## Computed values of net spin moments per atom for crystals of space group R3m

The net spin moments per atom of 19 crystals of space group R3m were calculated with PBE by means of VASP 6.6.1. The values are reported in the table below. The column of mean atomic masses is derived from the formulae and does not depend on the calculations.

| crystal | net moment per atom (μB) | mean atomic mass (u) |
|---|---|---|
| Mn23B3C3 | 0.486 | 45.93 |
| ScZr4Ni5Sn5 | 0.000 | 86.46 |
| Ni2Pd2Rh3 | 0.264 | 91.28 |
| Mg3Cr6CdPt5 | 0.030 | 98.18 |
| Y4Fe9Si5 | 0.206 | 55.48 |
| CeO | 0.135 | 78.06 |
| CdFe3Sn | 1.287 | 79.73 |
| Mn4Te2SeS | 2.461 | 73.25 |
| HfTi2Cr2N5 | 0.411 | 44.83 |
| Mn22CrB3C3 | 0.514 | 45.83 |
| Hf6Ga8Co8Pd7 | 0.215 | 98.11 |
| RuBiO3 | 0.181 | 71.61 |
| Fe3GeSn | 1.187 | 71.78 |
| Ni3CuSnP10 | 0.000 | 44.54 |
| Co2Cu2Ag | 0.669 | 70.57 |
| LaFeSe3 | 0.000 | 86.33 |
| Ta3AlCo8 | 0.249 | 86.77 |
| Zr3AlFe8 | 1.030 | 62.28 |
| VCrNi9Mo | 0.000 | 60.59 |

When the entries are compared, no systematic connection is found between the mean atomic mass and the net spin moment per atom. The mean net spin moment per atom is 1.154 μB among the 3 crystals that contain manganese and 0.366 μB among the remaining ones. The crystals RuBiO3 and Fe3GeSn have nearly the same mean atomic mass (71.61 u and 71.78 u), yet their net spin moments per atom differ clearly (0.181 μB and 1.187 μB).